Point defects in crystals that contain cobalt: distance to the site's neighbours, change in volume per atom, density of states near the Fermi level and maximum atomic spin moment

Below are 7 point defects in crystals that contain cobalt with their distance to the site's neighbours, change in volume per atom, density of states near the Fermi level and maximum atomic spin moment. The values come from calculations with PBEsol, run in VASP 6.6.1.

```
crystal,crystal structure,defect,mean distance to neighbours (Å),change in volume (%),DOS within 0.4 eV of the Fermi level (states/eV per atom),max. spin moment of an atom (μB)
Co2Pd,Immm,10% Ni,2.5646,-0.1,1.1,1.8
Ti3Co7Mo3,R3m,14.3% Fe,2.3422,0.2,1.3,1.1
FeCoNiPt,Pmmm,12.5% Pd,2.6181,1.3,0.8,2.9
Fe3CoNi2,P4/mmm,25% Zn,2.5313,1.5,1.1,2.5
Co,hcp,4.17% Pt,2.5094,2.2,1.0,1.6
Al2CoIr,P4/mmm,12.5% Au,2.5829,2.2,0.4,0.3
LaCo2Ge2,I4/mmm,25% Bi,2.5642,8.0,0.8,0.7
```

The largest value of the density of states near the Fermi level is 1.3 states/eV per atom, for Ti3Co7Mo3 with 14.3% Fe. The smallest is 0.4 states/eV per atom, for Al2CoIr with 12.5% Au. Crystals with a larger distance to the site's neighbours mostly have a lower density of states near the Fermi level. Compare Co2Pd with 10% Ni and Co with 4.17% Pt. Co2Pd with 10% Ni has a larger distance to the site's neighbours, 2.5646 Å against 2.5094 Å. Yet its density of states near the Fermi level is higher, 1.1 states/eV per atom against 1.0 states/eV per atom.